Using PBE in GPAW 26.7.0, we computed the maximum shift of a host atom, maximum gap near the Fermi level and defect formation energy of 10 point defects in crystals that contain germanium. The table summarizes these results.

| crystal | crystal structure | defect | max. shift of a host atom (Å) | max. gap near the Fermi level (eV) | defect formation energy (eV) |
|---|---|---|---|---|---|
| Si4Ge | Imma | Si-on-Ge antisite, cell of 30 atoms | 0.043 | 0.518 | -0.090 |
| Si11Ge5 | Pm | Si-on-Ge antisite (site 2 of 5), cell of 32 atoms | 0.047 | 0.281 | -0.091 |
| Ge2SiN4 | I-42d | Si-on-Ge antisite, cell of 28 atoms | 0.102 | 2.273 | -2.205 |
| GeSb2Te4 | – | Sb-on-Te antisite (next to 3 Ge and 3 Sb), sheet, cell of 28 atoms | 0.163 | 0.486 | 0.481 |
| Li4SiGeS6 | Cm | Li vacancy (site 1 of 2), cell of 35 atoms | 0.169 | 2.152 | 3.654 |
| Hf3GeO8 | P-43m | Hf vacancy, cell of 23 atoms | 0.215 | 4.037 | 16.386 |
| GeC7 | P-43m | C-on-Ge antisite, cell of 64 atoms | 0.244 | 2.443 | -5.299 |
| Ge2N2O | Cmc2_1 | O vacancy, cell of 29 atoms | 0.294 | 2.383 | 3.083 |
| Ge | P4_32_12 | F interstitial, cell of 25 atoms | 0.744 | 0.334 | -1.995 |
| Ge3TeSeS | Cm | S interstitial, −1.5% biaxial strain in the (11-20) plane, cell of 25 atoms | 1.031 | 0.291 | 1.689 |

At 1.031 Å, the S interstitial in Ge3TeSeS shows the largest maximum shift of a host atom of the set. The Si-on-Ge antisite in Si4Ge shows the smallest, with 0.043 Å. Knowing the maximum shift of a host atom of a crystal here does not indicate its defect formation energy in any clear way. For the 4 crystals that contain silicon, the maximum shift of a host atom averages 0.090 Å. For the others, it averages 0.449 Å. All defects are neutral, and their energies are given for exchange of atoms with the pure elements.